The following table contains the minimum direct gaps of 13 crystals that contain sulfur. These values were obtained by calculation with PBE+D3, run in GPAW. Relaxation of the crystal structures had been carried out beforehand with PBE+D3(BJ). The mean atomic mass was determined from the chemical formula and not from the calculations.

| crystal | minimum direct gap (eV) | mean atomic mass (u) |
|---|---|---|
| BeSnS2 (Cm) | 2.211 | 48 |
| SnS2 (P6_3mc) | 1.440 | 61 |
| Sn2SeS3 (Pm) | 1.090 | 69 |
| GeSnS4 (P2/m) | 1.036 | 53 |
| GaInS2 (P-6m2) | 1.010 | 62 |
| GaInS2 (R3m) | 0.936 | 62 |
| SnSeS (Cm) | 0.930 | 77 |
| Sn2SeS3 (Pmc2_1) | 0.860 | 69 |
| InS (R3m) | 0.734 | 73 |
| Ga3InSe3S (P3m1) | 0.692 | 74 |
| Bi2Te2S (R3m) | 0.582 | 141 |
| Sb4Te4SeS (Pm) | 0.438 | 111 |
| In6Se5S (Cm) | 0.386 | 93 |

On the whole, where the minimum direct gap was larger, the mean atomic mass was lower. One exception was Sn2SeS3 (Pm), whose minimum direct gap of 1.090 eV was larger than the 1.010 eV of GaInS2 (P-6m2), while its mean atomic mass, 69 u, was higher than that of GaInS2 (P-6m2), 62 u.